The calculations used PBE+D3(BJ) as implemented in Quantum ESPRESSO. They were carried out for 6 point defects in crystals that contain tin. The table gives the resulting maximum gap near the Fermi level, distance to the site's neighbours and change in volume per atom.

| crystal | crystal structure | defect | max. gap near the Fermi level (eV) | mean distance to neighbours (Å) | change in volume (%) |
|---|---|---|---|---|---|
| ZnSn7O8 | Pmm2 | 6.25% N | 0.37 | 2.20 | −1.2 |
| SnO | Pmn2_1 | 25% Bi | 0.55 | 2.28 | −5.0 |
| BaSnF4 | P4/nmm | Bi-doped, cell of 24 atoms | 2.51 | 2.33 | −2.7 |
| SnS2 | P6_3mc | 6.25% Cl | 0.99 | 2.75 | 1.0 |
| Sn2Se3S | P2/m | Br-doped, cell of 24 atoms | 0.40 | 2.91 | 1.5 |
| SnSeS | P-3m1 | I-doped, cell of 24 atoms | 0.71 | 3.04 | 3.4 |

Crystals with a larger distance to the site's neighbours mostly have a larger change in volume per atom as well. SnO with 25% Bi and ZnSn7O8 with 6.25% N go against this tendency. SnO with 25% Bi has the larger distance to the site's neighbours, 2.28 Å against 2.20 Å. Yet its change in volume per atom is smaller, −5.0 % against −1.2 %. No crystal in the table exceeds the change in volume per atom of I-doped SnSeS, which is 3.4 %. None falls below that of SnO with 25% Bi, which is −5.0 %. The 3 crystals that contain sulfur have a mean change in volume per atom of 2.0 %. The others have a mean of −3.0 %.